Crystals of space group Cm compared by density of states near the Fermi level and mean nearest-neighbour distance

For 13 crystals of space group Cm, we calculated the density of states near the Fermi level and mean nearest-neighbour distance with PBE, using CP2K, and collect the results here.

\begin{tabular}{lrr}
\hline
crystal & DOS within 0.2 eV of the Fermi level (states/eV per atom) & mean nearest-neighbour distance (Å) \\
\hline
SiSn & 0.1 & 2.55 \\
SiGePb & 0.1 & 2.53 \\
AlBAs2 & 0.1 & 2.18 \\
CuAgGeSe3 & 0.2 & 2.46 \\
TaNb3As2N2 & 0.2 & 2.34 \\
ZrSi3Ge4 & 0.2 & 2.48 \\
Si3SnPbC3 & 0.3 & 2.03 \\
NbBiSe4 & 0.3 & 2.64 \\
MgGe2SnSb4 & 0.4 & 2.91 \\
Al5CoCu & 0.4 & 2.55 \\
Ta5WN3 & 0.5 & 2.13 \\
Co4SiGe3 & 0.5 & 2.37 \\
Ti2FeSeS3 & 0.6 & 2.37 \\
\hline
\end{tabular}

No clear link between density of states near the Fermi level and mean nearest-neighbour distance appears in these data. In this set, the mean nearest-neighbour distance is largest for MgGe2SnSb4 (2.91 Å) and smallest for Si3SnPbC3 (2.03 Å).